### Properties of single layers: work function and mean nearest-neighbour distance

This table collects calculated work function and mean nearest-neighbour distance for 12 single layers. All values come from RPBE calculations carried out in VASP.

\begin{tabular}{lrr}
\hline
crystal & work function (eV) & mean nearest-neighbour distance (Å) \\
\hline
HfSnSe4 & 5.88 & 2.73 \\
NbSnS4 & 5.66 & 2.53 \\
NbSnSe4 & 5.39 & 2.66 \\
NbSnTe4 & 4.99 & 2.87 \\
CuO & 4.84 & 1.97 \\
NiO & 4.76 & 1.94 \\
CdO & 4.56 & 2.32 \\
Si & 4.53 & 2.26 \\
ReMoS4 & 4.33 & 2.40 \\
Re2WS6 & 3.91 & 2.41 \\
ReWMoS6 & 3.89 & 2.41 \\
ReTe2 & 3.82 & 2.72 \\
\hline
\end{tabular}

At one end of the range stands HfSnSe4, with a work function of 5.88 eV. At the other stands ReTe2, with 3.82 eV. Within this set, knowing the work function of a crystal says little about its mean nearest-neighbour distance. The 4 crystals that contain tin have a mean work function of 5.48 eV, against 4.33 eV for the others.